This brief covers 12 crystals that contain magnesium. Their formation energy, heat capacity at 300 K and basal-plane thermal expansion coefficient at 300 K, as listed in the table, were calculated with PET-OMAD-S in UPET.

```
crystal    structure  formation energy (eV/atom)  isobaric heat capacity at 300 K (J/(K·mol of atoms))  basal-plane thermal expansion coefficient at 300 K (×10⁻⁶/K)
MgH2          rutile                      -0.209                                                 12.00                                                          4.65
MgGeN2           R3m                      -0.491                                                 17.69                                                          6.67
MgBeSe2         P3m1                      -0.915                                                 21.91                                                          2.35
MgHgS2          P3m1                      -0.800                                                 22.84                                                          1.89
MgZnBeTe3       P3m1                      -0.473                                                 23.06                                                          7.81
BaMg2P2        P-3m1                      -0.936                                                 23.28                                                         12.60
MgZnSe2         P3m1                      -0.924                                                 23.41                                                          7.70
MgTe        wurtzite                      -0.828                                                 23.50                                                          0.93
MgZnTe2         P3m1                      -0.593                                                 23.78                                                         14.06
Mg2SnS3        P-3m1                      -1.107                                                 23.89                                                         16.99
MgPb2SeS2      P-3m1                      -0.803                                                 24.99                                                         21.94
MgPbTeSe         R3m                      -0.714                                                 25.01                                                         23.82
```

A higher heat capacity at 300 K is, for the most part, accompanied by a larger basal-plane thermal expansion coefficient at 300 K. The tendency does not hold for MgTe compared with MgGeN2. Although the heat capacity at 300 K of MgTe is higher, 23.50 J/(K·mol of atoms) as opposed to 17.69 J/(K·mol of atoms), its basal-plane thermal expansion coefficient at 300 K of 0.93 ×10⁻⁶/K is smaller than the 6.67 ×10⁻⁶/K of MgGeN2. A further exception concerns MgHgS2 and MgH2. MgHgS2 has the higher heat capacity at 300 K (22.84 J/(K·mol of atoms) against 12.00 J/(K·mol of atoms)), yet its basal-plane thermal expansion coefficient at 300 K (1.89 ×10⁻⁶/K) is smaller than that of MgH2 (4.65 ×10⁻⁶/K). With heat capacity at 300 K values of 23.28 J/(K·mol of atoms) and 23.50 J/(K·mol of atoms), BaMg2P2 and MgTe are close in this respect. Their basal-plane thermal expansion coefficient at 300 K, however, is 12.60 ×10⁻⁶/K and 0.93 ×10⁻⁶/K respectively. The largest basal-plane thermal expansion coefficient at 300 K in the table belongs to MgPbTeSe (23.82 ×10⁻⁶/K). The smallest belongs to MgTe (0.93 ×10⁻⁶/K).